Calculated mean nearest-neighbour distance, minimum direct gap and ionisation energy of films that contain nitrogen

This page collects calculated mean nearest-neighbour distance, minimum direct gap and ionisation energy for 10 films that contain nitrogen. The calculations were carried out in the unnamed plane-wave code at the r2SCAN level.

| crystal | crystal structure | film | mean nearest-neighbour distance (Å) | minimum direct gap (eV) | ionisation energy (eV) |
|---|---|---|---|---|---|
| In2AsN(11-20) | P3m1 | 7.7 Å | 2.24 | 0.59 | 5.1 |
| ScInN2(11-20) | R-3m | 8.2 Å | 2.18 | 0.30 | 4.0 |
| InN(10-10) | wurtzite | 15.3 Å | 2.12 | 0.29 | 5.2 |
| Sn3N4(0001) | P6_3/m | 8.7 Å | 2.01 | 0.33 | 5.9 |
| AlGaAsN(11-20) | P3m1 | 5.4 Å | 1.99 | 1.15 | 5.3 |
| ScAlN2(010) | Pna2_1 | 6.8 Å | 1.88 | 2.96 | 4.7 |
| AlN(10-10) | wurtzite | 16.3 Å | 1.85 | 3.39 | 5.8 |
| ZnAlNO(100) | Pca2_1 | 13.7 Å | 1.84 | 2.22 | 5.6 |
| Ge3N4(0001) | P6_3/m | 4.7 Å | 1.78 | 0.76 | 6.3 |
| LiSiNO(100) | Pca2_1 | 10.5 Å | 1.69 | 4.23 | 6.2 |

For Ge3N4(0001), an ionisation energy of 6.3 eV is calculated, which is the highest in the table. The lowest ionisation energy is that of ScInN2(11-20), 4.0 eV. Crystals with a larger mean nearest-neighbour distance tend to have a lower ionisation energy. This does not hold for every pair. InN(10-10) has a larger mean nearest-neighbour distance than ScAlN2(010) (2.12 Å against 1.88 Å), but a higher ionisation energy (5.2 eV against 4.7 eV). The tendency is also broken by Sn3N4(0001) and ZnAlNO(100). With 2.01 Å, the mean nearest-neighbour distance of Sn3N4(0001) is larger than the 1.84 Å of ZnAlNO(100), whereas its ionisation energy of 5.9 eV is higher than the 5.6 eV of ZnAlNO(100).